Here, 12 molybdenum vacancies in crystals that contain molybdenum are listed with their outward shift of the neighbours and maximum shift of a host atom. Each value was computed with PBEsol in the unnamed code.

```
crystal  crystal structure                                               defect  mean outward shift of neighbours (Å)  max. shift of a host atom (Å)
WMo8                I4/mmm  Mo vacancy (next to 6 Mo and 2 W), cell of 26 atoms                                −0.007                            0.0
Nb4WMo5             P4/mmm           Mo vacancy (site 1 of 3), cell of 39 atoms                                −0.021                            0.0
Nb3Mo13              Pm-3m           Mo vacancy (site 1 of 4), cell of 31 atoms                                −0.024                            0.0
Ru7Mo                 Cmm2                         Mo vacancy, cell of 31 atoms                                −0.025                            0.1
WMoSe4                   –                  Mo vacancy, sheet, cell of 35 atoms                                −0.037                            0.1
WMo2C3               P-6m2                         Mo vacancy, cell of 23 atoms                                 0.087                            0.1
TaMoN2                 P-6           Mo vacancy (site 2 of 3), cell of 35 atoms                                 0.062                            0.1
WMo2Si6               C222                         Mo vacancy, cell of 35 atoms                                −0.071                            0.1
OsMo3                Pm-3n                         Mo vacancy, cell of 31 atoms                                −0.050                            0.1
BaMo6S8                R-3                         Mo vacancy, cell of 29 atoms                                −0.043                            0.2
KMo3Se3             P6_3/m                         Mo vacancy, cell of 27 atoms                                −0.032                            0.3
Ba2MoO4             I4/mmm                         Mo vacancy, cell of 34 atoms                                 0.216                            0.4
```

The table spans values of the outward shift of the neighbours from −0.071 Å to 0.216 Å. The top value is found for the Mo vacancy in Ba2MoO4. The bottom value is found for the Mo vacancy in WMo2Si6. I could not find a clear trend between the maximum shift of a host atom and the outward shift of the neighbours in this table.